Effective hole mass, effective electron mass and minimum direct gap in crystals that contain lead

Here we look at 7 crystals that contain lead. The table shows their effective hole mass, effective electron mass and minimum direct gap. We calculated these values with WC, using SIESTA. The crystal structures were relaxed before these calculations. This was done with another method, PBE. The column with the mean atomic mass needs no calculation. You can get it from the formula alone.

```
crystal               hole mass (mₑ)  mean atomic mass (u)  electron mass (mₑ)  minimum direct gap (eV)
Ba4Hf5PbO15 (P4/mmm)            1.76                 75.56                 1.0                    3.374
Cd4PbSe5 (Imm2)                 1.80                105.17                 0.7                    1.357
Zn2PbSeS2 (P3m1)                1.81                 80.18                 1.2                    0.884
Si4PbC5 (R3m)                   0.62                 37.96                 0.4                    1.149
Li2Nb2PbO7 (I4/mmm)             1.12                 43.24                 0.4                    2.108
Pb3SeS2 (Imm2)                  0.15                127.45                 0.1                    0.457
BaPbSeS (R3m)                   0.41                113.89                 0.2                    1.662
```

The effective hole mass is largest for Zn2PbSeS2. Its value is 1.81 mₑ. The effective hole mass is smallest for Pb3SeS2. Its value is 0.15 mₑ. Now compare the effective electron mass with the effective hole mass. Crystals with a larger effective electron mass mostly have a larger effective hole mass as well. This is a tendency, not a strict rule. Here is one exception. The effective electron mass of Ba4Hf5PbO15 is 1.0 mₑ, and that of Cd4PbSe5 is 0.7 mₑ. So Ba4Hf5PbO15 has the larger effective electron mass. But the effective hole mass of Ba4Hf5PbO15 is smaller: 1.76 mₑ, compared with 1.80 mₑ for Cd4PbSe5.